This table gives the volume per atom, formation energy and band gap of 11 crystals of space group P3m1. The figures were calculated, using rSCAN within GPAW 26.7.0. Bear in mind that the mean atomic mass is a property of the formula alone and not an output of the calculations.

```
crystal     volume per atom (Å³)  formation energy (eV/atom)  mean atomic mass (u)  band gap (eV)
CdPbSe2                     33.6                      −0.569                119.39           1.19
ScAl2GaN4                   11.7                      −1.381                 28.08           3.42
MgZnS2                      21.0                      −1.323                 38.45           3.04
HgPbS2                      30.5                      −0.341                117.98           1.02
CdPbS2                      29.8                      −0.606                 95.93           1.41
MgCdS2                      23.9                      −1.245                 50.21           2.45
CdPbTe2                     40.8                      −0.391                143.70           1.01
Zn2PI                       26.2                      −0.434                 72.16           1.21
Ga5InAs6                    23.8                      −0.432                 76.08           0.44
AlBPN                       11.4                      −0.881                 20.69           1.61
AlIn2SbAs2                  28.6                      −0.334                 88.04           0.00
```

There is a tendency, rather than a strict rule, for a larger volume per atom to accompany a higher mean atomic mass. One case running against this is MgCdS2, whose volume per atom (23.9 Å³) exceeds that of Ga5InAs6 (23.8 Å³) while its mean atomic mass (50.21 u) is lower than that of Ga5InAs6 (76.08 u).

Of the crystals listed, CdPbTe2 has the largest volume per atom (40.8 Å³) and AlBPN the smallest (11.4 Å³). If we separate out the 4 crystals that contain lead, their mean volume per atom comes to 33.7 Å³, compared with 20.9 Å³ for the rest.